### Crystals of space group Pm: density of states near the Fermi level, formation energy and density

The 12 crystals of space group Pm in the table below are compared by their density of states near the Fermi level, formation energy and density, which were computed with VASP 6.6.1 at the rev-vdW-DF2 level. These calculations cannot tell whether every one of these crystals can be produced, and some of them are known only as hypothetical structures.

| crystal | DOS within 0.2 eV of the Fermi level (states/eV per atom) | formation energy (eV/atom) | density (g/cm³) |
|---|---|---|---|
| Hf2TeSe2S | 0.1 | -1.30 | 7.3 |
| ZrPtTe2S2 | 0.2 | -0.79 | 7.0 |
| Zr3HfSi4 | 0.2 | -0.91 | 6.7 |
| Zn3SnTe2Se2 | 0.3 | -0.31 | 6.3 |
| Pt2Te2SeS | 0.3 | -0.38 | 9.6 |
| ZrTaSe2S2 | 0.4 | -1.24 | 6.3 |
| TaSnSeS3 | 0.4 | -0.74 | 5.7 |
| Cu2Ge2TeSe3 | 0.4 | -0.11 | 6.5 |
| ReSnTe2Se2 | 0.5 | -0.07 | 7.8 |
| TaMoSe4 | 0.6 | -0.74 | 7.8 |
| HfV3Si4 | 0.8 | -0.44 | 6.5 |
| Nb3Co3Si2GeSn | 0.9 | -0.29 | 7.5 |

The density does not follow the formation energy in any obvious pattern across this set of crystals. Of all the crystals in the table, Pt2Te2SeS has the highest density at 9.6 g/cm³, while TaSnSeS3 has the lowest density at 5.7 g/cm³.